# Calculated elastic constant C13, Young's modulus and minimum direct gap for crystals of three elements

So what we're looking at is elastic constant C13, Young's modulus and minimum direct gap for 8 crystals of three elements, all calculated with optB88-vdW in CP2K 2026.2.

<table>
<tr><th>crystal</th><th>structure</th><th>C13 (GPa)</th><th>Young's modulus (GPa)</th><th>minimum direct gap (eV)</th></tr>
<tr><td>B2PN</td><td>P-6m2</td><td>3</td><td>111</td><td>0.62</td></tr>
<tr><td>BaIBr</td><td>P3m1</td><td>10</td><td>14</td><td>3.85</td></tr>
<tr><td>CdIBr</td><td>P3m1</td><td>11</td><td>23</td><td>2.03</td></tr>
<tr><td>Mo2SeS3</td><td>P3m1</td><td>13</td><td>89</td><td>1.17</td></tr>
<tr><td>LiInSe2</td><td>P-4m2</td><td>27</td><td>39</td><td>1.05</td></tr>
<tr><td>Ba2HfO4</td><td>I4/mmm</td><td>64</td><td>158</td><td>3.74</td></tr>
<tr><td>Ba2ZrO4</td><td>I4/mmm</td><td>64</td><td>144</td><td>3.28</td></tr>
<tr><td>GaAgO2</td><td>R-3m</td><td>68</td><td>121</td><td>1.60</td></tr>
</table>

Now compare elastic constant C13 with Young's modulus: crystals with a higher elastic constant C13 mostly have a higher Young's modulus too. If you compare CdIBr with B2PN, it goes against the trend. CdIBr has the higher elastic constant C13 (11 GPa against 3 GPa), and still its Young's modulus (23 GPa) is lower than that of B2PN (111 GPa). The elastic constant C13 spans from 3 GPa for B2PN up to 68 GPa for GaAgO2.